**Table of Fermi velocity and density of states near the Fermi level for crystals of two elements**

Values of Fermi velocity and density of states near the Fermi level for 10 crystals of two elements. They were calculated in SIESTA 5.4.2 with WC. Before these calculations, all structures had been relaxed with PBEsol. Mean atomic mass comes from the formula alone, not from the calculations.

| crystal | structure | mean Fermi velocity (×10⁵ m/s) | mean atomic mass (u) | DOS within 0.2 eV of the Fermi level (states/eV per atom) |
|---|---|---|---|---|
| CoNi3 | I4/mmm | 2.6 | 58.8 | 1.284 |
| CoNi2 | CdI2 type | 3.2 | 58.8 | 1.161 |
| TiCu | P4/nmm | 3.8 | 55.7 | 0.591 |
| FeNi2 | I4/mmm | 3.8 | 57.7 | 0.775 |
| CuMo | P4/nmm | 4.1 | 79.7 | 0.572 |
| MnMo | Cmmm | 4.3 | 75.4 | 0.965 |
| CoB | NiAs type | 5.3 | 34.9 | 0.195 |
| NbB | Cmcm | 6.0 | 51.9 | 0.238 |
| YSi2 | P6/mmm | 6.6 | 48.4 | 0.614 |
| Li2Pd | P6/mmm | 8.6 | 40.1 | 0.233 |

There is a tendency here. Crystals with a higher Fermi velocity usually have a lower density of states near the Fermi level. MnMo goes against this: its Fermi velocity is higher than that of TiCu (4.3 ×10⁵ m/s against 3.8 ×10⁵ m/s), yet its density of states near the Fermi level is higher (0.965 states/eV per atom against 0.591 states/eV per atom). Li2Pd has the highest Fermi velocity in the table, 8.6 ×10⁵ m/s. CoNi3 has the lowest Fermi velocity, 2.6 ×10⁵ m/s. Split the table by whether the crystals contain nickel. The 3 that do have a mean Fermi velocity of 3.2 ×10⁵ m/s. The others average 5.5 ×10⁵ m/s.